We start with a table of 7 crystals that contain gallium. Its columns show the shear modulus and Poisson's ratio, each calculated with the unnamed plane-wave code at the PBEsol level.

| crystal | structure | shear modulus (GPa) | Poisson's ratio |
|---|---|---|---|
| Sc3AlGaInN6 | Cm | 128 | 0.2472 |
| AlGaCu2O4 | R-3m | 72 | 0.3194 |
| GaB2SbP2 | P3m1 | 80 | 0.2047 |
| NbMnGaCo | F-43m | 106 | 0.2968 |
| GaIn3P4 | Cm | 36 | 0.2816 |
| Ga3In2N5 | C2 | 80 | 0.2909 |
| Al2Ga4P5N | C2 | 55 | 0.2596 |

Knowing the Poisson's ratio of a crystal in this table tells us little about its shear modulus. Splitting the table in two is useful here: the 3 crystals that contain phosphorus average 0.2486 in Poisson's ratio, and the others average 0.2886.